Calculated band gap, electron affinity and ionisation energy of films that contain arsenic

The following table lists 8 films that contain arsenic together with their band gap, electron affinity and ionisation energy, values that were obtained from RPBE calculations carried out in SIESTA. Before these calculations were carried out, the crystal structures had been relaxed with a different method, PBE.

```
crystal         crystal structure    film  band gap (eV)  electron affinity (eV)  ionisation energy (eV)
Ga2InAs3(100)               I-4m2   6.2 Å           0.39                    4.32                   4.710
Ga2AsP(11-20)                 R3m   6.0 Å           0.46                    4.54                   5.004
In2SbAs(11-20)                R3m   9.1 Å           0.83                    3.74                   4.566
GaAs(11-20)              wurtzite  12.2 Å           1.21                    3.63                   4.835
AlAs(11-20)              wurtzite  12.1 Å           1.67                    3.56                   5.226
In5AsP4(100)                 Imm2   4.2 Å           1.93                    3.21                   5.138
Al4GaAs5(100)                Imm2   4.1 Å           2.02                    3.36                   5.378
Al5As4P(100)                 Imm2   4.0 Å           2.11                    3.38                   5.488
```

- On the whole, crystals with a larger electron affinity tend to have a smaller band gap, although the tendency is not without exceptions.
- The comparison between Al5As4P(100) and In5AsP4(100) does not fit this picture. The electron affinity of Al5As4P(100) is 3.38 eV, larger than the 3.21 eV of In5AsP4(100), but the band gap of Al5As4P(100) is larger, at 2.11 eV compared with 1.93 eV.
- Averaging the electron affinity separately gives 3.96 eV for the 4 crystals that contain gallium and 3.47 eV for the rest of the table.
- Within this set, Ga2AsP(11-20) has the largest electron affinity, at 4.54 eV, whereas In5AsP4(100) has the smallest electron affinity, at 3.21 eV.